# Results for crystals of space group R3 that contain fluorine: elastic constant C33, elastic constant C13 and lattice parameter c

Below are 8 crystals of space group R3 that contain fluorine. For each, the elastic constant C33, elastic constant C13 and lattice parameter c were calculated with SevenNet-0, using SevenNet.

| crystal | C33 (GPa) | C13 (GPa) | c (Å) |
|---|---|---|---|
| CsInPb2F6 | 14 | 11 | 16.41 |
| CsTlPb2F6 | 31 | 21 | 16.38 |
| CsNaPb2F6 | 36 | 26 | 16.90 |
| NaH6SeO6F | 61 | 26 | 13.22 |
| NaH6SO6F | 69 | 37 | 13.11 |
| Ba3Mg2HgB3O9F3 | 112 | 46 | 13.12 |
| Ba3Mg2CdB3O9F3 | 120 | 50 | 12.85 |
| Ba3CaMg2B3O9F3 | 127 | 47 | 12.70 |

Of all entries, CsNaPb2F6 has the largest lattice parameter c (16.90 Å). At the other end stands Ba3CaMg2B3O9F3, with 12.70 Å. The elastic constant C33 and the lattice parameter c tend to move in opposite directions. Where the elastic constant C33 is higher, the lattice parameter c is mostly smaller. Not every pair follows this. CsNaPb2F6 has an elastic constant C33 of 36 GPa, and CsInPb2F6 one of 14 GPa. The lattice parameter c of CsNaPb2F6 is larger, however, at 16.90 Å compared with 16.41 Å. We may divide the table into two groups. The 3 crystals that contain lead have a mean lattice parameter c of 16.56 Å. The others have one of 13.00 Å.